# Computed minimum direct gap, formation energy and lattice parameter a for crystals of space group Pa-3

The table lists the minimum direct gap, formation energy and lattice parameter a of 7 crystals of space group Pa-3, calculated with LDA in GPAW.

| crystal | minimum direct gap (eV) | formation energy (eV/atom) | a (Å) |
|---|---|---|---|
| FeS2 | 0.29 | -0.9203 | 5.288 |
| ZnSe2 | 0.68 | -0.3370 | 6.166 |
| RuS2 | 0.71 | -0.8568 | 5.544 |
| PtAs2 | 1.05 | -0.5522 | 5.945 |
| GeO2 | 1.34 | -1.8497 | 4.677 |
| MgSe2 | 1.68 | -0.8616 | 6.354 |
| AlN | 2.42 | -1.2875 | 5.394 |

Crystals with a larger lattice parameter a tend to have a higher formation energy as well. MgSe2 runs against this trend: its lattice parameter a is larger than that of PtAs2 (6.354 Å against 5.945 Å), yet its formation energy is lower (-0.8616 eV/atom against -0.5522 eV/atom).